## Table of minimum direct gaps, crystals that contain magnesium

For 15 crystals that contain magnesium, the minimum direct gaps were calculated with DD-r2SCANH in VASP. The values are given below. The crystal structures had been relaxed beforehand with r2SCAN. Mean atomic masses are taken from the formulas, not from the calculations.

| crystal | structure | mean atomic mass (u) | minimum direct gap (eV) |
|---|---|---|---|
| MgF2 | rutile | 20.8 | 13.669 |
| MgO2 | Pa-3 | 18.8 | 8.536 |
| Mg5ZnO6 | P4/mmm | 23.6 | 7.101 |
| Mg5CdO6 | P4/mmm | 27.5 | 5.953 |
| MgC2 | C2/m | 16.1 | 5.734 |
| MgSe | rock salt | 51.6 | 4.329 |
| Mg2HgC3N6 | C2/m | 30.8 | 3.702 |
| MgZn2SeS2 | I-4m2 | 49.7 | 3.695 |
| Mg2ZrTiO6 | P4/mmm | 28.4 | 3.032 |
| MgCdSe2 | R3m | 73.7 | 2.774 |
| MgCdO2 | R3m | 42.2 | 2.770 |
| Mg2AlCuTe4 | I-42m | 81.2 | 2.728 |
| BaMg2AsP | P3m1 | 58.4 | 2.637 |
| CsMg4P3 | P4/mmm | 40.4 | 2.577 |
| MgCdTe2 | R3m | 98.0 | 2.547 |

Where the minimum direct gap is larger, the mean atomic mass is mostly lower. An exception is MgCdSe2: its minimum direct gap is larger than that of CsMg4P3 (2.774 eV against 2.577 eV), yet its mean atomic mass is higher (73.7 u against 40.4 u). Minimum direct gap: maximum for MgF2 (13.669 eV), minimum for MgCdTe2 (2.547 eV). A clear difference in the mean atomic mass (40.4 u against 98.0 u) is found between CsMg4P3 and MgCdTe2, despite almost equal minimum direct gaps (2.577 eV against 2.547 eV).